Calculated density of states near the Fermi level, substitution energy and change in volume per atom of 8 point defects in crystals that contain titanium. Method r2SCAN+D3(BJ)-ATM, program unnamed.

```
crystal,crystal structure,defect,DOS within 0.4 eV of the Fermi level (states/eV per atom),substitution energy (eV),change in volume (%)
TiSe2,CdI2 type,"Au-doped, cell of 27 atoms",0.36,4.884,0.47
TiAl3,Cu3Au type,"Nb-doped, cell of 32 atoms",0.51,0.404,0.22
Ti2GaC,P6_3/mmc,"B-doped, cell of 32 atoms",0.38,1.607,0.89
TiB2,P6/mmm,"Sc-doped, cell of 24 atoms",0.12,0.681,1.97
TiTaCN,R3m,"Bi-doped, cell of 28 atoms",0.30,7.550,3.69
TiTe2,CdI2 type,"Bi-doped, cell of 27 atoms",0.42,2.833,4.19
TiN,rock salt,"Ba-doped, cell of 54 atoms",0.40,8.871,4.08
Ti5C2N3,C2/m,"O-doped, cell of 30 atoms",0.33,-3.624,-0.21
```

Where substitution energy is higher, change in volume per atom is mostly larger as well. For Au-doped TiSe2 the substitution energy is higher than for Sc-doped TiB2 (4.884 eV, 0.681 eV), but the change in volume per atom is smaller (0.47 %, 1.97 %). The highest substitution energy belongs to Ba-doped TiN at 8.871 eV, the lowest substitution energy to O-doped Ti5C2N3 at −3.624 eV.